## Table of elastic constant C12, density, volume per atom and transverse speed of sound for crystals of space group P4/nmm

Below you find the elastic constant C12, density, volume per atom and transverse speed of sound for 13 crystals of space group P4/nmm. The numbers are calculated values. We used r2SCAN in VASP 6.6.1.

```
crystal  C12 (GPa)  density (g/cm³)  volume per atom (Å³)  transverse speed of sound (km/s)
WO3         207.60             6.87                 14.01                              3.78
ZrSeO       133.18             6.86                 15.02                              3.42
NbSiAs       89.81             6.70                 16.17                              3.78
ZrSiS        71.46             4.90                 17.10                              4.39
ZrSiSe       58.75             5.90                 18.61                              3.18
ThNCl        60.96             7.98                 19.52                              2.37
NbSiBi       82.18             9.33                 19.57                              3.02
ThBrN        49.91             8.08                 22.33                              1.89
BaMgSi       10.35             3.72                 28.24                              2.64
ThSbTe       63.70             8.80                 30.28                              2.02
ThBiTe       68.44             9.98                 31.54                              1.73
KMgSb         7.33             3.21                 31.95                              2.24
KCdBi        12.32             5.88                 33.96                              1.39
```

Of all crystals here, WO3 has the highest elastic constant C12: 207.60 GPa. KMgSb has the lowest elastic constant C12: 7.33 GPa. In most cases a higher elastic constant C12 goes with a smaller volume per atom. ThBiTe and ZrSiSe break the pattern. ThBiTe has the higher elastic constant C12, at 68.44 GPa against 58.75 GPa. Its volume per atom, 31.54 Å³, is larger than the 18.61 Å³ of ZrSiSe. ThSbTe and ThBrN are another exception. ThSbTe has the higher elastic constant C12 (63.70 GPa against 49.91 GPa). Yet its volume per atom is larger: 30.28 Å³ against 22.33 Å³.